Using SevenNet with SevenNet-l3i5, the formation energy, elastic constant C12 and lattice parameter a were calculated for 6 crystals of space group Im-3, and the results are gathered in the table.

| crystal | formation energy (eV/atom) | C12 (GPa) | a (Å) |
|---|---|---|---|
| Ca3Hf4SnO12 | -3.147 | 107 | 8.11 |
| Cu3Si4O12 | -1.705 | 138 | 6.87 |
| BaCu3Ru4O12 | -1.008 | 148 | 7.57 |
| NiAs3 | -0.220 | 64 | 8.38 |
| Co12W | 0.071 | 161 | 6.69 |
| Cu12W | 0.260 | 110 | 6.89 |

Of all entries, Co12W shows the highest elastic constant C12, 161 GPa, and NiAs3 the lowest, 64 GPa. Broadly, crystals with a larger lattice parameter a tend to have a lower elastic constant C12. Still, there are departures from the trend, such as BaCu3Ru4O12 and Cu3Si4O12. Here BaCu3Ru4O12 has the larger lattice parameter a, at 7.57 Å against 6.87 Å, while its elastic constant C12 is higher, at 148 GPa against 138 GPa.